Below, 18 films that contain hafnium are listed together with their surface energy, minimum direct gap and electron affinity, which were obtained from r2SCAN calculations in GPAW.

```
crystal         crystal structure    film  surface energy (J/m²)  minimum direct gap (eV)  electron affinity (eV)
Y2HfO5(001)                  Cmcm  16.1 Å                   1.45                     3.75                   0.939
Hf2N2O(001)                  C2/c   4.8 Å                   2.29                     1.17                   1.884
Sc2HfGeO7(010)                 Cm   4.4 Å                   1.40                     3.88                   2.156
HfO2(100)                    C2/m   6.3 Å                   1.86                     3.72                   2.205
HfSiC2(11-20)                P3m1   6.7 Å                   1.57                     1.40                   2.429
HfSi2C3(110)               Cmc2_1   9.9 Å                   2.28                     0.99                   2.738
HfSiO4(100)               P-42_1m   4.5 Å                   0.36                     5.83                   2.878
Sr2HfSnO6(100)               I4/m  11.4 Å                   1.41                     3.29                   3.059
ZrHfO4(100)                  Cmmm   6.8 Å                   0.94                     4.58                   3.113
MgHf2O5(010)                 Cmcm  10.3 Å                   1.95                     4.05                   3.335
HfSnO4(001)                P2_1/c   5.3 Å                   1.53                     3.14                   3.999
HfTiO4(100)                  Pmma   7.8 Å                   0.93                     3.25                   4.233
HfNbNO3(100)                 P2_1   5.0 Å                   1.32                     2.92                   4.508
Zr2HfS6(0001)               P-3m1   8.7 Å                   0.68                     0.97                   4.718
ZrHfS4(100)                 I-4m2   5.1 Å                   0.30                     1.91                   4.903
HfSnS4(110)                  Imma  10.4 Å                   0.43                     1.43                   5.032
HfTiSe4(010)               P2_1/m   7.7 Å                   0.44                     1.10                   5.239
HfTiS4(010)                    Pc  18.6 Å                   0.90                     1.01                   5.355
```

For Hf2N2O(001) a surface energy of 2.29 J/m² was obtained, the highest in the set, and for ZrHfS4(100) one of 0.30 J/m², the lowest. Where the surface energy is higher, the electron affinity is mostly smaller. Against the trend, a higher surface energy is found for MgHf2O5(010) than for Sc2HfGeO7(010) (1.95 J/m² and 1.40 J/m²), whereas the electron affinity of MgHf2O5(010) is larger: 3.335 eV, compared with 2.156 eV. Among the crystals, 4 contain sulfur. Their mean surface energy is 0.58 J/m², against 1.41 J/m² for the remainder.